Here are 7 crystals of space group P3m1. The columns show Debye temperature, minimum optical phonon frequency, maximum zone-centre phonon frequency without LO shift and Young's modulus. These are calculated values. The method is r2SCAN, and the program is the unnamed code.

| crystal | elastic Debye temperature (K) | min. optical phonon at Γ (cm⁻¹) | max. phonon at Γ, no LO shift (cm⁻¹) | Young's modulus (GPa) |
|---|---|---|---|---|
| TiTa3Al2C2 | 500 | 69.9 | 671 | 322.9 |
| SiSnC2 | 671 | 175.8 | 806 | 302.0 |
| SiGe7 | 397 | 53.9 | 402 | 137.5 |
| Ge11Pb | 314 | 28.2 | 285 | 106.8 |
| Al3CuAg | 365 | 95.8 | 340 | 105.8 |
| Zn2Cd2SeS3 | 255 | 33.9 | 329 | 60.4 |
| Cd2HgS3 | 193 | 25.5 | 290 | 44.6 |

Compare the Young's modulus with the Debye temperature. Crystals with a higher Young's modulus mostly have a higher Debye temperature too. This is a tendency, not a rule. TiTa3Al2C2 and SiSnC2 break this trend. TiTa3Al2C2 has the higher Young's modulus of the two, 322.9 GPa against 302.0 GPa. Yet its Debye temperature is lower: 500 K against 671 K. Among these crystals, TiTa3Al2C2 has the highest Young's modulus. Cd2HgS3 has the lowest one.